Values of minimum direct gap and ionisation energy are given for 12 films that contain germanium. They were obtained from HSE06 calculations run in VASP. Crystal structures were relaxed beforehand with PBE.

| crystal | crystal structure | film | minimum direct gap (eV) | ionisation energy (eV) |
|---|---|---|---|---|
| SiGe(100) | Pnma | 19.6 Å, H-capped | 1.109 | 4.662 |
| Ge5Te3SeS(010) | Cm | 6.2 Å | 1.151 | 5.282 |
| Ge2SnTe2Se(11-20) | P3m1 | 8.5 Å | 1.229 | 5.089 |
| Ge2TeS(010) | Cm | 12.1 Å | 1.421 | 5.307 |
| Si3Ge2Sn(100) | Imm2 | 6.1 Å, H-capped | 1.793 | 5.024 |
| Si3GeSn2(11-20) | P3m1 | 8.4 Å, H-capped | 1.873 | 5.070 |
| ZnGeP2(110) | I-42d | 3.9 Å | 2.074 | 6.181 |
| SiGeSn(010) | Cm | 6.3 Å, H-capped | 2.117 | 5.148 |
| Ge2Sn3O10(001) | – | 8 Å, Ge at the surface | 2.136 | 8.657 |
| SiGe5(11-20) | P3m1 | 6.1 Å, H-capped | 2.176 | 5.101 |
| Ge2N2O(010) | Cmc2_1 | 11.7 Å | 3.043 | 7.477 |
| TiGe2O6(001) | C2 | 5.9 Å | 4.509 | 8.952 |

A higher ionisation energy mostly goes with a larger minimum direct gap in these crystals. A deviation: Ge5Te3SeS(010) has ionisation energy 5.282 eV and minimum direct gap 1.151 eV, while Si3GeSn2(11-20) has ionisation energy 5.070 eV and minimum direct gap 1.873 eV. Although the ionisation energy of Ge5Te3SeS(010) is higher, its minimum direct gap is smaller. Ge2TeS(010) and SiGe5(11-20) also depart from the tendency. Ge2TeS(010) has the higher ionisation energy (5.307 eV against 5.101 eV), but its minimum direct gap, 1.421 eV, is smaller than that of SiGe5(11-20), 2.176 eV.